**Ionisation energy, minimum direct gap and electron affinity of films that contain mercury**

The table below lists the ionisation energy, minimum direct gap and electron affinity of 11 films that contain mercury, all calculated with PBE in VASP 6.6.1. The geometries were taken from an earlier relaxation with PBEsol.

```
crystal            crystal structure                     film  ionisation energy (eV)  minimum direct gap (eV)  electron affinity (eV)
CdHgTeS(11-20)                     –    9 Å, S at the surface                    5.40                     0.59                   4.803
Hg5Te3Se2(110)                     –  12 Å, Se at the surface                    5.04                     0.24                   4.800
HgTe(10-10)                 wurtzite                   15.9 Å                    4.80                     0.21                   4.585
ZnHg4Se5(11-20)                  R3m                    6.4 Å                    5.32                     0.88                   4.446
CdHg2S3(11-20)                  P3m1                    4.2 Å                    5.60                     1.49                   4.117
Hg2PBr(11-20)                    R3m                    8.6 Å                    5.27                     1.21                   4.068
Hg2TeS(11-20)                    R3m                    4.4 Å                    5.22                     1.29                   3.936
ZnCdHgTe3(010)                  Imm2                    9.0 Å                    5.02                     1.17                   3.854
ZnCd3HgTe5(010)                   Cm                    9.1 Å                    5.15                     1.32                   3.826
Cd2HgTe2Se(11-20)               P3m1                    4.5 Å                    5.29                     1.70                   3.597
Hg2P3Cl(001)                    C2/c                    3.7 Å                    5.28                     2.24                   3.333
```

The largest minimum direct gap in the table belongs to Hg2P3Cl(001) (2.24 eV), and the smallest to HgTe(10-10) (0.21 eV). As a rule of thumb for this table, a larger electron affinity goes along with a smaller minimum direct gap, though not in every case. CdHg2S3(11-20) and ZnCdHgTe3(010) break the pattern: CdHg2S3(11-20) has the larger electron affinity of the two (4.117 eV versus 3.854 eV), and still its minimum direct gap (1.49 eV) is larger than that of ZnCdHgTe3(010) (1.17 eV).